We calculate the Young's modulus and band gap of 16 crystals of space group Imm2 with r2SCAN, running the unnamed code, and collect the results in this table. The calculations do not produce the mean atomic mass. We compute it from the formula.

| crystal | Young's modulus (GPa) | band gap (eV) | mean atomic mass (u) |
|---|---|---|---|
| Al5AsP3N | 141 | 1.586 | 31.7 |
| Al2GaP3 | 134 | 1.917 | 36.1 |
| LaYAl2O6 | 307 | 4.673 | 37.8 |
| SiGeSn2O8 | 283 | 2.562 | 38.8 |
| SiGe | 152 | 0.647 | 50.4 |
| Zn3SeS2 | 88 | 2.314 | 56.5 |
| Ga3AsP2 | 134 | 1.748 | 57.7 |
| TaVN2 | 616 | 0.000 | 65.0 |
| Sr2Ca2Sb2O | 73 | 1.246 | 73.6 |
| TaNbN2 | 618 | 0.000 | 75.5 |
| In5AsP3N | 90 | 0.200 | 75.6 |
| SiGe3Sn2 | 106 | 0.159 | 80.6 |
| AlInBSb3 | 83 | 0.000 | 86.3 |
| Al2InSb3 | 73 | 1.280 | 89.0 |
| LiIn2BiSeS | 41 | 0.000 | 92.8 |
| AlIn2Sb3 | 65 | 0.627 | 103.7 |

TaNbN2 has the highest Young's modulus in the table, at 618 GPa, and LiIn2BiSeS has the lowest, at 41 GPa. Crystals with a higher mean atomic mass mostly have a lower Young's modulus. TaNbN2 breaks the pattern relative to Al2GaP3. Its mean atomic mass is higher (75.5 u against 36.1 u), while its Young's modulus is higher (618 GPa against 134 GPa).